For 6 crystals of space group R3m that contain arsenic we have calculated the band gaps with PBE, using FLEUR, and the results are collected in the following table. A word on the structures: they were relaxed with PBEsol before the calculations reported here. The mean atomic mass in the table is not a result of the calculations. It follows directly from the formula.

| crystal | mean atomic mass (u) | band gap (eV) |
|---|---|---|
| KLaAsCl | 72.09 | 1.81 |
| GaIn3AsP3 | 72.75 | 0.15 |
| RbLaAsCl | 83.69 | 1.77 |
| GaInSbAs | 95.31 | 0.00 |
| CsLaAsCl | 95.55 | 1.58 |
| SbAs | 98.34 | 0.00 |

On the whole, the band gap is smaller where the mean atomic mass is higher. This is a tendency, not a strict law. Compare RbLaAsCl with GaIn3AsP3. The mean atomic mass is 83.69 u for RbLaAsCl and 72.75 u for GaIn3AsP3, so that of RbLaAsCl is higher. Even so, the band gap of RbLaAsCl, 1.77 eV, is larger than that of GaIn3AsP3, 0.15 eV. Taking the 3 crystals that contain lanthanum on their own, we find a mean band gap of 1.72 eV. For the remaining crystals the mean is 0.05 eV. It is worth remembering that PBE usually underestimates band gaps compared with measurement.